**Films that contain antimony, computed electron affinity, ionisation energy and band gap**

The table lists the electron affinity, ionisation energy and band gap of 20 films that contain antimony, calculated with PBE0@PBE in GPAW. Before these calculations, each structure was relaxed with PBE.

| crystal | crystal structure | film | electron affinity (eV) | ionisation energy (eV) | band gap (eV) |
|---|---|---|---|---|---|
| Li3Sb(0001) | P6_3/mmc | 8.3 Å | 1.6 | 3.8 | 2.28 |
| K2Sn2SbAs(11-20) | P3m1 | 4.3 Å | 1.9 | 3.8 | 1.86 |
| Al2SbP(11-20) | R3m | 4.1 Å | 3.1 | 6.3 | 3.22 |
| Ga3SbAsP(010) | Cm | 4.1 Å | 3.1 | 5.9 | 2.85 |
| Al2InSb3(11-20) | P3m1 | 4.5 Å | 3.1 | 5.7 | 2.58 |
| GaAlSb2(11-20) | P3m1 | 4.4 Å | 3.2 | 5.9 | 2.69 |
| InAlSb2(11-20) | R3m | 4.5 Å | 3.2 | 5.6 | 2.43 |
| NaSbO3(10-11) | R-3 | 4.5 Å | 3.4 | 8.1 | 4.78 |
| Al8SbAs4P2N(11-20) | – | 8 Å, N at the surface | 3.4 | 6.0 | 2.57 |
| Al2GaSb3(11-20) | P3m1 | 8.8 Å | 3.5 | 5.4 | 1.94 |
| GaSb(110) | – | 11 Å, Sb at the surface | 3.5 | 5.1 | 1.64 |
| Al4SbAs2P(11-20) | – | 8 Å, Sb at the surface | 3.6 | 5.9 | 2.22 |
| Al5Ga5Sb4As6(11-20) | – | 10 Å, Sb at the surface | 3.7 | 5.3 | 1.60 |
| Ga5Sb3As2(110) | – | 11 Å, As at the surface | 3.8 | 5.3 | 1.51 |
| In3SbAs2(110) | – | 13 Å, Sb at the surface | 3.9 | 5.2 | 1.28 |
| BiSb(11-20) | R3m | 6.7 Å | 3.9 | 5.0 | 1.07 |
| Al5Sb2As3(110) | – | 10 Å, Sb at the surface | 4.0 | 5.5 | 1.47 |
| Ga5Sb3P2(110) | – | 11 Å, P at the surface | 4.1 | 5.4 | 1.30 |
| BaSb2O6(11-20) | P-31m | 10.8 Å | 4.1 | 8.7 | 4.63 |
| Al2SbAs(11-20) | R3m | 6.3 Å | 4.5 | 5.7 | 1.23 |

For NaSbO3(10-11) the band gap is 4.78 eV, the largest band gap listed. For BiSb(11-20) it is 1.07 eV, the smallest band gap listed. A higher ionisation energy mostly goes with a larger band gap in this table. One case against the trend: for Al2SbAs(11-20) the ionisation energy is 5.7 eV and the band gap is 1.23 eV, for Li3Sb(0001) the ionisation energy is 3.8 eV and the band gap is 2.28 eV. The higher ionisation energy here comes with the smaller band gap.